The table below lists the density of states near the Fermi level, work function and net spin moment per atom of 6 films that contain cobalt, as they were calculated with optB88-vdW in SIESTA. Before these calculations, the structures had been relaxed with a different method, PBEsol.

```
crystal        crystal structure   film  DOS within 0.2 eV of the Fermi level (states/eV per atom)  work function (eV)  net moment per atom (μB)
CoPdGe(100)               P4/nmm  8.9 Å                                                        1.0                4.66                      0.22
CrCo2Si(110)             Heusler  5.9 Å                                                        1.2                4.66                      0.57
CdCoIrSi(110)               P4mm  4.0 Å                                                        1.1                4.67                      0.33
Co2B(101)                 I4/mcm  6.4 Å                                                        1.2                4.73                      0.67
Co4NiPt2(100)               C2/m  4.2 Å                                                        1.3                4.89                      1.30
CoPd(110)                   Pmmm  4.2 Å                                                        1.0                5.18                      1.06
```

Where the net spin moment per atom was larger, the work function was mostly larger too. An exception was found in CrCo2Si(110) and CdCoIrSi(110). Although the net spin moment per atom was larger for CrCo2Si(110) (0.57 μB) than for CdCoIrSi(110) (0.33 μB), the work function of CrCo2Si(110) was smaller: 4.66 eV against 4.67 eV.